# A comparison of isotopically pure lattice thermal conductivity at 300 K and bulk modulus among crystals that contain tellurium

Here we give the isotopically pure lattice thermal conductivity at 300 K and bulk modulus for 6 crystals that contain tellurium. These are calculated values, obtained with PET-OMAD-S in UPET. Unlike the other columns, the mean atomic mass comes from the formula alone, not from the calculations.

| crystal | structure | mean atomic mass (u) | lattice thermal conductivity at 300 K, single isotopes (W/(m K)) | bulk modulus (GPa) |
|---|---|---|---|---|
| KLiCdTe2 | I-4m2 | 82.73 | 0.6 | 20 |
| MgHgTe2 | P3m1 | 120.02 | 1.2 | 38 |
| Mg2Cd2HgTe5 | R3m | 111.20 | 1.7 | 38 |
| Cd4Te3S | P-43m | 108.06 | 3.3 | 43 |
| Cd4TeS3 | P-43m | 84.18 | 5.9 | 53 |
| Be4Te3S | P-43m | 56.36 | 45.5 | 63 |

At the two ends of the bulk modulus range stand Be4Te3S, at the top with 63 GPa, and KLiCdTe2, at the bottom with 20 GPa. Where the bulk modulus is higher, the isotopically pure lattice thermal conductivity at 300 K is usually higher too. Mean bulk modulus: 53 GPa for the 3 crystals that contain sulfur, 32 GPa for all others.